## Computed density of states near the Fermi level and work function for films with (11-20) faces

We calculated the density of states near the Fermi level and work function of 14 films with (11-20) faces with LDA, using Quantum ESPRESSO, and collected the results in the table below. Before the calculations, each structure was relaxed with PBE.

\begin{tabular}{lrrrr}
\hline
crystal & crystal structure & film & DOS within 0.2 eV of the Fermi level (states/eV per atom) & work function (eV) \\
\hline
VB2(11-20) & – & 8 Å, V at the surface & 0.363 & 5.49 \\
Ta2V3B10(11-20) & – & 8 Å, Ta at the surface & 0.257 & 4.91 \\
Ni(11-20) & – & 8 Å, Ni at the surface & 1.905 & 4.87 \\
In2SbAs(11-20) & R-3m & 8.3 Å & 0.579 & 4.83 \\
TaNb2N3(11-20) & – & 9 Å, Ta at the surface & 0.575 & 4.73 \\
ZnInNiSb(11-20) & P3m1 & 8.5 Å & 0.631 & 4.69 \\
TaN(11-20) & WC type & 10.3 Å & 0.439 & 4.69 \\
MoC(11-20) & WC type & 10.2 Å & 0.460 & 4.57 \\
TaNbN2(11-20) & P-6m2 & 8.9 Å & 0.375 & 4.29 \\
Nb2InN3(11-20) & – & 9 Å, In at the surface & 0.309 & 4.20 \\
ZrNbN2(11-20) & P-6m2 & 9.2 Å & 0.579 & 4.03 \\
Sc2Al(11-20) & – & 7 Å, Sc at the surface & 1.384 & 3.99 \\
LaAl2Ge2(11-20) & P-3m1 & 6.5 Å & 0.331 & 3.89 \\
ZrNb2N3(11-20) & – & 9 Å, Zr at the surface & 0.550 & 3.87 \\
\hline
\end{tabular}

Knowing the work function of a crystal in this table says little about its density of states near the Fermi level.